The table below holds calculated values of band gap, work function and surface energy for 14 films with (11-20) faces. All of them come from PBEsol runs in VASP.

| crystal | crystal structure | film | band gap (eV) | work function (eV) | surface energy (J/m²) |
|---|---|---|---|---|---|
| Si2GeC(11-20) | P3m1 | 8.7 Å | 0.00 | 4.9 | 0.84 |
| HfVN2(11-20) | P-6m2 | 5.9 Å | 0.00 | 3.8 | 2.41 |
| Pd2PtBi3(11-20) | R-3c | 11.2 Å | 0.00 | 4.2 | 0.78 |
| CrB2(11-20) | P6/mmm | 7.4 Å | 0.00 | 5.6 | 2.82 |
| HfMoCN(11-20) | P3m1 | 7.4 Å | 0.00 | 4.1 | 2.91 |
| PdTe2(11-20) | CdI2 type | 4.0 Å | 0.00 | 4.3 | 0.61 |
| FePt(11-20) | R-3m | 8.1 Å | 0.00 | 4.9 | 2.30 |
| TiAl3Cu(11-20) | P3m1 | 6.2 Å | 0.00 | 4.3 | 1.46 |
| TiNbN2(11-20) | P-6m2 | 8.7 Å | 0.00 | 4.0 | 2.90 |
| ZnSnN2(11-20) | P-6m2 | 5.4 Å | 0.00 | 4.7 | 1.08 |
| CoCu(11-20) | WC type | 3.7 Å | 0.00 | 4.6 | 2.31 |
| RhRu(11-20) | WC type | 6.7 Å | 0.00 | 4.6 | 3.33 |
| Dy(11-20) | hcp | 3.5 Å | 0.00 | 2.8 | 0.92 |
| GaAlSb2(11-20) | R3m | 6.5 Å | 0.00 | 4.8 | 0.62 |

The surface energy ranges from 0.61 J/m² for PdTe2(11-20) to 3.33 J/m² for RhRu(11-20). Knowing the surface energy tells us little about the work function here.